The minimum direct gaps in the following table were computed in ABINIT 10.8.3 with PW91, for 6 crystals that contain caesium. The relaxation of the structures was done separately, with PBEsol, before these calculations. The mean atomic mass is given by the formula alone, so it is not a calculated result.

| crystal | structure | mean atomic mass (u) | minimum direct gap (eV) |
|---|---|---|---|
| CsNaSe | P4/nmm | 78.29 | 1.62 |
| CsRbGe2Cl6 | P4/mmm | 57.63 | 0.63 |
| Cs2CdPbCl6 | P4/mmm | 79.81 | 2.43 |
| CsTlGe2Cl6 | P4/mmm | 69.53 | 0.61 |
| Cs2InAgCl6 | Fm-3m | 70.12 | 0.88 |
| Cs2TaAgS4 | Fddd | 85.36 | 2.67 |

The smallest minimum direct gap belongs to CsTlGe2Cl6, at 0.61 eV. The largest belongs to Cs2TaAgS4, at 2.67 eV. On the whole, the minimum direct gap tends to be larger where the mean atomic mass is higher. Compare CsTlGe2Cl6 and CsRbGe2Cl6: the mean atomic mass is higher for CsTlGe2Cl6 (69.53 u, against 57.63 u), but the minimum direct gap is smaller (0.61 eV, against 0.63 eV).